The following table gives calculated values of the maximum zone-centre phonon frequency without LO shift, elastic constant C11 and density for 9 crystals of space group F-43m. All calculations were carried out with MACE-MPA-0 in MACE 0.3.16.

<table>
<tr><th>crystal</th><th>max. phonon at Γ, no LO shift (cm⁻¹)</th><th>C11 (GPa)</th><th>density (g/cm³)</th></tr>
<tr><td>ZnAl4CdO8</td><td>787</td><td>231.1</td><td>4.777</td></tr>
<tr><td>Mg4SiPbO8</td><td>714</td><td>213.3</td><td>4.901</td></tr>
<tr><td>Ga4CdSnO8</td><td>604</td><td>155.3</td><td>6.128</td></tr>
<tr><td>Ga4InAuSe8</td><td>215</td><td>58.9</td><td>6.054</td></tr>
<tr><td>GaCoNiCu</td><td>215</td><td>155.7</td><td>8.842</td></tr>
<tr><td>YZnAlPd</td><td>209</td><td>117.9</td><td>6.482</td></tr>
<tr><td>Ni2CuSn</td><td>201</td><td>127.2</td><td>9.299</td></tr>
<tr><td>NiCu2Sn</td><td>191</td><td>117.6</td><td>9.145</td></tr>
<tr><td>CoCuRePb</td><td>175</td><td>164.2</td><td>14.226</td></tr>
</table>

As a tendency, the density decreased across the table as the maximum zone-centre phonon frequency without LO shift increased. One exception was Ga4CdSnO8: its maximum zone-centre phonon frequency without LO shift was higher than that of Ga4InAuSe8 (604 cm⁻¹ against 215 cm⁻¹), yet its density, 6.128 g/cm³, was higher than the 6.054 g/cm³ of Ga4InAuSe8.

The 3 crystals that contain oxygen had a mean maximum zone-centre phonon frequency without LO shift of 702 cm⁻¹, the others one of 201 cm⁻¹. The highest maximum zone-centre phonon frequency without LO shift in the table was that of ZnAl4CdO8, 787 cm⁻¹, and the lowest was that of CoCuRePb, 175 cm⁻¹.